Listed here are the density of states near the Fermi level, work function and surface energy of 11 films that contain silicon. All values were obtained from LDA calculations run in GPAW.

```
crystal        crystal structure    film  DOS within 0.2 eV of the Fermi level (states/eV per atom)  work function (eV)  surface energy (J/m²)
NiIr2Si6(100)               Immm   7.8 Å                                                       0.38                 5.1                    1.7
NiPdSiGe(010)             Pmc2_1  17.7 Å                                                       0.37                 4.6                    1.9
TiTaSi4(110)                F222   4.1 Å                                                       0.68                 4.4                    2.3
SiC(001)               rock salt  16.2 Å                                                       0.20                 4.8                    1.7
WSi2(110)                 I4/mmm   9.0 Å                                                       0.48                 4.6                    2.6
TiTaSi2(010)                Cmmm  11.1 Å                                                       0.60                 4.2                    1.6
TaSi2(0001)               P6_222   4.4 Å                                                       0.61                 4.6                    2.5
PdPtSi2(100)              Pmn2_1   7.1 Å                                                       0.38                 5.0                    1.8
W3Si4Ge2(100)               C2/m  11.8 Å                                                       0.42                 4.9                    2.6
TiSiGe(010)                 C2/c   8.3 Å                                                       0.55                 4.7                    1.8
TiMoSi4(110)                F222   8.0 Å                                                       0.52                 4.5                    2.7
```

In terms of work function, NiIr2Si6(100) comes out on top with 5.1 eV, and TiTaSi2(010) at the bottom with 4.2 eV. A larger work function mostly goes together with a lower density of states near the Fermi level in this table.

A counterexample is given by W3Si4Ge2(100) and NiPdSiGe(010). Although W3Si4Ge2(100) has the larger work function (4.9 eV against 4.6 eV), a higher density of states near the Fermi level is obtained for it (0.42 states/eV per atom against 0.37 states/eV per atom). The same is seen when NiIr2Si6(100) is compared with SiC(001). Although the work function of NiIr2Si6(100) is larger (5.1 eV vs. 4.8 eV), the density of states near the Fermi level of NiIr2Si6(100) is higher, at 0.38 states/eV per atom compared with 0.20 states/eV per atom for SiC(001). The 3 crystals that contain tantalum have a mean work function of 4.4 eV. For the remaining crystals it is 4.8 eV.